# Notes on volume per atom, density and minimum direct gap of crystals that contain aluminium

I ran PBEsol+D3(BJ) calculations in GPAW 26.7.0 for 16 crystals that contain aluminium and collected their volume per atom, density and minimum direct gap in the table below.

| crystal | volume per atom (Å³) | density (g/cm³) | minimum direct gap (eV) |
|---|---|---|---|
| Al2O3 (R-3c) | 8.534 | 4.0 | 6.1 |
| AlN (wurtzite) | 10.356 | 3.3 | 4.2 |
| GaAlN2 (R3m) | 11.026 | 4.7 | 2.7 |
| AlBN2 (P-6m2) | 11.660 | 2.3 | 2.2 |
| Al2SeS (P6_3mc) | 21.991 | 3.1 | 2.2 |
| Al2InP3 (P3m1) | 21.483 | 3.4 | 2.0 |
| GaAlP2 (R3m) | 20.097 | 3.3 | 1.9 |
| AlInP2 (R3m) | 22.215 | 3.8 | 1.7 |
| GaAlP2 (P-4m2) | 20.094 | 3.3 | 1.5 |
| AlGa5P6 (C222) | 20.113 | 3.9 | 1.5 |
| Al2Se3 (R3) | 23.252 | 4.2 | 1.3 |
| Al4AsP3 (Amm2) | 20.605 | 2.8 | 1.3 |
| GaAlAs2 (R3m) | 22.382 | 4.6 | 1.0 |
| Al2GaSb3 (P3m1) | 28.073 | 4.8 | 0.7 |
| Al2SbAs (R3m) | 25.205 | 4.1 | 0.6 |
| GaAlSb2 (R3m) | 27.979 | 5.0 | 0.5 |

Sorting by minimum direct gap roughly reverses the order by volume per atom, since larger minimum direct gaps tend to come with smaller volumes per atom. An exception is Al2SeS: its minimum direct gap is larger than that of GaAlP2 (P-4m2) (2.2 eV against 1.5 eV), yet its volume per atom is larger (21.991 Å³ against 20.094 Å³). Likewise, AlInP2 does not follow the trend when set against Al4AsP3: with 1.7 eV its minimum direct gap is larger than the 1.3 eV of Al4AsP3, and still its volume per atom is larger (22.215 Å³ vs. 20.605 Å³).